# Calculated longitudinal speed of sound, volume per atom and Poisson's ratio for crystals that contain yttrium

The table below lists longitudinal speed of sound, volume per atom and Poisson's ratio for 8 crystals that contain yttrium. All values were calculated with SevenNet-l3i5+D3(BJ) in SevenNet 0.13.0.

```
crystal	longitudinal speed of sound (km/s)	volume per atom (Å³)	Poisson's ratio
YAlO3 (Imma)	7.684	10.23	0.2999
Y4HfTi3O14 (R-3m)	7.463	12.11	0.2884
Y3AlO6 (R3)	6.767	12.73	0.3043
LaY2AlO6 (R3)	6.413	12.83	0.3122
Y2ScInO6 (R3)	6.536	13.37	0.3194
LaLu2YO6 (Pm)	4.960	13.75	0.3474
La3YO6 (Pm)	4.847	15.59	0.3941
YNiSb (half-Heusler)	4.715	20.73	0.3447
```

- Crystals with a higher longitudinal speed of sound mostly have a smaller volume per atom.
- The trend fails for Y2ScInO6 and LaY2AlO6. Of the two, Y2ScInO6 has the higher longitudinal speed of sound, at 6.536 km/s against 6.413 km/s. Yet its volume per atom of 13.37 Å³ is larger than the 12.83 Å³ of LaY2AlO6.
- The 3 crystals that contain aluminium have a mean volume per atom of 11.93 Å³. The others average 15.11 Å³.
- YNiSb has the largest volume per atom in the table, at 20.73 Å³. YAlO3 has the smallest, at 10.23 Å³.